Collected below are the substitution energy, distance to the site's neighbours and change in volume per atom of 16 point defects in crystals that contain tungsten, obtained from PBEsol calculations carried out with the unnamed plane-wave code.

| crystal | crystal structure | defect | substitution energy (eV) | mean distance to neighbours (Å) | change in volume (%) |
|---|---|---|---|---|---|
| MgWO4 | P2/c | S-doped, cell of 24 atoms | 4.32 | 2.175 | 8.4 |
| WSiGe | Amm2 | Bi-doped, cell of 24 atoms | 2.84 | 2.809 | 3.4 |
| WSi2 | P6_222 | Au-doped, cell of 27 atoms | 1.39 | 2.666 | 2.0 |
| WO3 | P6/mmm | Ag-doped, cell of 24 atoms | 12.68 | 1.990 | 0.9 |
| TiNbAl12W2 | I4/mmm | Hg-doped, cell of 32 atoms | 0.75 | 2.826 | 0.9 |
| WB4 | Immm | Si-doped, +1.5% biaxial strain in the (001) plane, cell of 40 atoms | 0.98 | 2.073 | 0.7 |
| WSi4C5 | R3m | Nb-doped, cell of 40 atoms | -0.74 | 2.134 | 0.7 |
| NbWMo | P3m1 | Zr-doped, cell of 27 atoms | 0.44 | 2.790 | 0.6 |
| RuWSi | P-62m | Al-doped, cell of 27 atoms | 1.24 | 2.391 | 0.5 |
| WMo2 | C2/m | Nb-doped, cell of 36 atoms | -0.33 | 2.734 | 0.4 |
| HfW2 | cubic Laves | Na-doped, cell of 24 atoms | 4.69 | 3.173 | 0.1 |
| WMo2Si6 | C222 | P-doped, cell of 36 atoms | 1.05 | 2.606 | 0.0 |
| MgW | Cmmm | Ag-doped, −1% biaxial strain in the (010) plane, cell of 36 atoms | -0.06 | 2.951 | -0.3 |
| W4Mo | R-3m | V-doped, cell of 35 atoms | -0.45 | 2.707 | -0.4 |
| Al2WMo5 | P-4m2 | Mn-doped, cell of 32 atoms | 0.31 | 2.833 | -1.0 |
| Rh2WO6 | P4_2/mnm | V-doped, cell of 36 atoms | -0.19 | 1.905 | -1.3 |

- At the upper end of the distance to the site's neighbours values stands Na-doped HfW2 with 3.173 Å. The lower end is held by V-doped Rh2WO6, with 1.905 Å.
- In this set, knowing the change in volume per atom of a crystal says little about its distance to the site's neighbours.
- The 3 crystals that contain oxygen have a mean distance to the site's neighbours of 2.023 Å, compared with 2.669 Å for the rest.

Defect energies in this section are for neutral defects, with atoms exchanged with the pure elements.